The table below gives outward shift of the neighbours, gap between filled and empty levels and maximum shift of a host atom for 14 point defects in crystals that contain magnesium, all calculated with r2SCAN using the unnamed plane-wave code.

```
crystal      crystal structure                                               defect  mean outward shift of neighbours (Å)  gap between filled and empty levels (eV)  max. shift of a host atom (Å)
MgZnO2                    R-3m                  Mg-on-Zn antisite, cell of 64 atoms                                   0.0                                       3.5                            0.0
Mg3Zn5O8                    Cm    Mg-on-Zn antisite (site 1 of 4), cell of 32 atoms                                   0.0                                       2.3                            0.0
MgBe2As2                 P-3m1                  Be-on-Mg antisite, cell of 45 atoms                                   0.0                                       0.9                            0.1
Mg2ZnCdO4                   Cm                  Mg-on-Cd antisite, cell of 32 atoms                                  -0.2                                       1.8                            0.2
MgHgS2                   P-4m2                          S vacancy, cell of 31 atoms                                  -0.2                                       1.9                            0.8
MgSnO2                  P2_1/m                         Sn vacancy, cell of 31 atoms                                   0.2                                       0.8                            0.6
MgIn4HgS8                F-43m  S vacancy (next to 3 In and 1 Mg), cell of 27 atoms                                   0.0                                       1.1                            1.2
MgZn6Te2Se5                R3m           Se vacancy (site 3 of 5), cell of 41 atoms                                  -0.3                                       0.9                            0.7
La4MgS6O                P6_3mc   Mg-on-La antisite (10-fold site), cell of 24 atoms                                  -0.3                                       0.0                            0.3
Mg5Cd2O7                  C2/m            O vacancy (site 3 of 4), cell of 41 atoms                                   0.0                                       2.1                            0.7
Mg2Zn5O7                   R3m    Zn-on-Mg antisite (site 1 of 2), cell of 42 atoms                                   0.0                                       1.4                            0.0
Ba2MgP2                   Ibam                         Mg vacancy, cell of 29 atoms                                   0.2                                       0.0                            0.5
KMgF3         cubic perovskite                          K vacancy, cell of 39 atoms                                   0.1                                       0.0                            0.1
Mg3Sb2                   P-3m1                         Sb vacancy, cell of 44 atoms                                  -0.1                                       0.0                            0.4
```

Knowing the gap between filled and empty levels of a crystal here tells you little about its maximum shift of a host atom. For the crystals that contain zinc, 5 in all, the gap between filled and empty levels averages 2.0 eV. For the remaining ones it averages 0.8 eV.